# Crystals of the NiAs type: basal-plane product of resistivity and mean free path, basal-plane Drude plasma energy and elastic constant C44

Here are the basal-plane product of resistivity and mean free path, basal-plane Drude plasma energy and elastic constant C44 of 8 crystals of the NiAs type, as obtained from PBE calculations with VASP 6.6.1.

```
crystal  basal-plane product of resistivity and mean free path (×10⁻¹⁶ Ω m²)  basal-plane Drude plasma energy (eV)  C44 (GPa)
TaN                                                                     37.0                                   2.5      208.4
ZrN                                                                     28.3                                   3.5      105.9
NbCu                                                                    22.6                                   2.9       63.1
TiAs                                                                    17.5                                   2.9      113.9
AuHg                                                                    14.4                                   6.5       16.2
PtSb                                                                    10.2                                   6.5       26.1
PtPb                                                                     9.2                                   6.9       30.6
PtBi                                                                     9.1                                   7.3       30.1
```

The extremes of the elastic constant C44 are TaN at 208.4 GPa and AuHg at 16.2 GPa. There is a tendency for the basal-plane Drude plasma energy to be lower where the elastic constant C44 is higher.

An exception to this is PtBi compared with AuHg. Its elastic constant C44 is higher (30.1 GPa against 16.2 GPa), and still its basal-plane Drude plasma energy (7.3 eV) is higher than that of AuHg (6.5 eV). Averaged over the 3 entries that contain platinum, the elastic constant C44 is 28.9 GPa. The remaining crystals average 101.5 GPa.